Computed lattice parameter b and formation energy for a set of crystals of space group Pmn2_1 that contain germanium

The table lists the lattice parameter b and formation energy of 8 crystals of space group Pmn2_1 that contain germanium, all calculated with LDA in SIESTA.

```
crystal,b (Å),formation energy (eV/atom)
Ru2SiGe,5.871,-0.370
TiPdSiGe,5.747,-0.497
Pd2SiGe,5.712,-0.532
Pt2SiGe,5.712,-0.566
TiCoSiGe,5.588,-0.496
NiPtSiGe,5.419,-0.479
Li2CdGeO4,5.362,-2.027
CoPtSiGe,5.359,-0.487
```

The highest formation energy belongs to Ru2SiGe (−0.370 eV/atom), the lowest formation energy to Li2CdGeO4 (−2.027 eV/atom). No clear connection between the formation energy and the lattice parameter b appears among these crystals.